Calculated density of states near the Fermi level and maximum atomic spin moment of point defects in crystals that contain platinum

The density of states near the Fermi level and maximum atomic spin moment of 8 point defects in crystals that contain platinum were calculated with r2SCAN in VASP and are listed below. Before these calculations, the structures had been relaxed with PBE.

```
crystal	crystal structure	defect	DOS within 0.4 eV of the Fermi level (states/eV per atom)	max. spin moment of an atom (μB)
Ni3Pt	Cu3Au type	C interstitial, cell of 33 atoms	1.144	0.870
VPt3	Cu3Au type	V vacancy, cell of 31 atoms	0.936	1.779
PtRu11	Pmm2	9.09% Fe	0.868	2.985
TaFeNiPt	P4mm	25% Pd	0.849	3.220
Cu3Pt2Ir	P3m1	12.5% Ga	0.640	0.572
FePt	P4/mmm	25% Au, +1.6% biaxial strain in the (001) plane	0.612	3.257
BaPtSb	P-6m2	Fe-doped, cell of 24 atoms	0.478	3.091
MnPtSb	half-Heusler	Sb-on-Mn antisite, cell of 24 atoms	0.307	4.155
```

Crystals with a larger maximum atomic spin moment mostly have a lower density of states near the Fermi level. The V vacancy in VPt3 and Cu3Pt2Ir with 12.5% Ga go against this. The V vacancy in VPt3 has the larger maximum atomic spin moment (1.779 μB against 0.572 μB), yet its density of states near the Fermi level is higher: 0.936 states/eV per atom against 0.640 states/eV per atom. The maximum atomic spin moment is largest for the Sb-on-Mn antisite in MnPtSb (4.155 μB) and smallest for Cu3Pt2Ir with 12.5% Ga (0.572 μB).